Using GPAW at the rSCAN level, we calculated the ionisation energy and mean nearest-neighbour distance of 9 single layers that contain sulfur. The results are tabulated below.

```
crystal  ionisation energy (eV)  mean nearest-neighbour distance (Å)
GaS                         6.5                                 2.34
PtS2                        6.7                                 2.39
WMoS4                       6.1                                 2.40
MoS2                        6.2                                 2.40
TiS2                        6.2                                 2.42
HfPtS4                      6.5                                 2.44
GaInSeS                     6.2                                 2.50
Hf2Se3S                     6.1                                 2.61
Bi2S3                       6.7                                 2.78
```

The ionisation energy does not appear to follow the mean nearest-neighbour distance in any consistent way here. The mean nearest-neighbour distance ranges from 2.34 Å for GaS to 2.78 Å for Bi2S3.